The table below lists the mean nearest-neighbour distance, elastic constant C13 and heat capacity at 300 K of 7 crystals of space group R3 that contain silicon, all calculated with PET-OMAD-S in UPET 0.3.1.

```
crystal   mean nearest-neighbour distance (Å)  C13 (GPa)  isobaric heat capacity at 300 K (J/(K·mol of atoms))
Co3NiSi4                               2.3015     146.34                                                 21.70
Co3IrSi4                               2.3269     163.39                                                 21.98
Co3PtSi4                               2.3416     161.58                                                 22.27
Co4Si3Ge                               2.3122     141.56                                                 22.08
Co3PdSi4                               2.3247     151.43                                                 22.16
Ru4Si3Ge                               2.3919     113.91                                                 22.28
Ni4Si3Ge                               2.3609     141.66                                                 23.46
```

The mean nearest-neighbour distance ranges from 2.3015 Å for Co3NiSi4 to 2.3919 Å for Ru4Si3Ge. Sorting the crystals by mean nearest-neighbour distance reveals a general tendency for the heat capacity at 300 K to be higher where the mean nearest-neighbour distance is larger.

The trend does not hold for every pair. For Co3IrSi4 the mean nearest-neighbour distance is 2.3269 Å, larger than the 2.3122 Å of Co4Si3Ge, but the heat capacity at 300 K of Co3IrSi4 is 21.98 J/(K·mol of atoms), which is lower than the 22.08 J/(K·mol of atoms) found for Co4Si3Ge. The mean nearest-neighbour distance increases monotonically along Co3NiSi4 2.3015 Å, Co3PdSi4 2.3247 Å, Co3PtSi4 2.3416 Å, in which one element is replaced by the next heavier member of its group.